Density, transverse speed of sound, maximum zone-centre phonon frequency without LO shift and longitudinal speed of sound of crystals that contain indium

PET-MAD-S 1.6 calculations in UPET gave the density, transverse speed of sound, maximum zone-centre phonon frequency without LO shift and longitudinal speed of sound listed here for 9 crystals that contain indium.

<table>
<tr><th>crystal</th><th>density (g/cm³)</th><th>transverse speed of sound (km/s)</th><th>max. phonon at Γ, no LO shift (cm⁻¹)</th><th>longitudinal speed of sound (km/s)</th></tr>
<tr><td>In2CuAg (Pmm2)</td><td>8.728</td><td>1.52</td><td>173</td><td>3.263</td></tr>
<tr><td>InCuTe2 (P3m1)</td><td>5.954</td><td>1.70</td><td>195</td><td>3.381</td></tr>
<tr><td>LuIn2Ge (P4/mmm)</td><td>9.055</td><td>1.79</td><td>155</td><td>3.438</td></tr>
<tr><td>Al2Ga3InSb6 (Cm)</td><td>5.097</td><td>2.33</td><td>316</td><td>4.087</td></tr>
<tr><td>In2CuPS2 (I-4m2)</td><td>4.747</td><td>2.38</td><td>337</td><td>4.682</td></tr>
<tr><td>InB3Sb4 (P-43m)</td><td>6.009</td><td>2.73</td><td>536</td><td>4.798</td></tr>
<tr><td>Al3GaInP5 (R3m)</td><td>3.253</td><td>3.66</td><td>470</td><td>6.422</td></tr>
<tr><td>Sc3Al2InN6 (P3m1)</td><td>4.063</td><td>3.87</td><td>780</td><td>7.697</td></tr>
<tr><td>Y4Sc3InN8 (P2/m)</td><td>5.661</td><td>4.58</td><td>604</td><td>7.561</td></tr>
</table>

The density is highest for LuIn2Ge, at 9.055 g/cm³, and lowest for Al3GaInP5, at 3.253 g/cm³. Where the longitudinal speed of sound is higher, the density tends to be lower. InB3Sb4 goes against this: its longitudinal speed of sound is higher than that of Al2Ga3InSb6 (4.798 km/s against 4.087 km/s), yet its density is higher (6.009 g/cm³ against 5.097 g/cm³). The longitudinal speed of sound hardly separates InCuTe2 (3.381 km/s) from LuIn2Ge (3.438 km/s), but the density does: 5.954 g/cm³ against 9.055 g/cm³. The 3 crystals that contain aluminium average 4.138 g/cm³ in density, the others 6.692 g/cm³.